Using SIESTA at the PW91 level, we calculated the minimum direct gap, lattice parameter a and density of 7 crystals of space group P-3m1 that contain nitrogen. The results are tabulated below. The mean atomic mass column is taken from the formula rather than from the calculations.

```
crystal  minimum direct gap (eV)   a (Å)  density (g/cm³)  mean atomic mass (u)
Sc2InN3                    2.145  3.2574             5.66                    41
MgZn2N2                    0.286  3.3522             5.41                    37
Y2InN3                     1.938  3.4621             6.50                    56
Ca2HN                      1.931  3.5057             2.41                    24
Li2HfN2                    2.688  3.2673             7.17                    44
Li2SnN2                    1.663  3.3258             5.02                    32
Sc2AlN3                    1.876  3.1081             4.18                    26
```

Of the crystals listed, Ca2HN has the largest lattice parameter a (3.5057 Å) and Sc2AlN3 the smallest (3.1081 Å). No clear trend links the minimum direct gap to the lattice parameter a across this set.